Here I collect 10 crystals of space group I-4 that contain sulfur together with their effective electron mass, lattice parameter a and effective hole mass. All values come from my own PBEsol calculations in ABINIT.

<table>
<tr><th>crystal</th><th>electron mass (mₑ)</th><th>a (Å)</th><th>hole mass (mₑ)</th></tr>
<tr><td>Ga2HgS4</td><td>0.18</td><td>5.52</td><td>0.4</td></tr>
<tr><td>AlGaHgS4</td><td>0.20</td><td>5.53</td><td>0.4</td></tr>
<tr><td>AlAg2BS4</td><td>0.22</td><td>5.48</td><td>0.8</td></tr>
<tr><td>AlGaCdS4</td><td>0.23</td><td>5.53</td><td>0.5</td></tr>
<tr><td>InPS4</td><td>0.34</td><td>5.65</td><td>0.8</td></tr>
<tr><td>SiSnS4</td><td>0.40</td><td>5.68</td><td>0.8</td></tr>
<tr><td>LiSiBS4</td><td>0.49</td><td>5.48</td><td>0.6</td></tr>
<tr><td>SiPbS4</td><td>0.58</td><td>5.72</td><td>0.6</td></tr>
<tr><td>AlPS4</td><td>0.72</td><td>5.54</td><td>0.9</td></tr>
<tr><td>VAlS4</td><td>0.79</td><td>5.26</td><td>0.8</td></tr>
</table>

At one end of the range in lattice parameter a stands SiPbS4 with 5.72 Å, at the other VAlS4 with 5.26 Å. I can make out no clear relation between lattice parameter a and effective hole mass in this table. The mean lattice parameter a is 5.47 Å for the 5 crystals that contain aluminium and 5.61 Å for all others.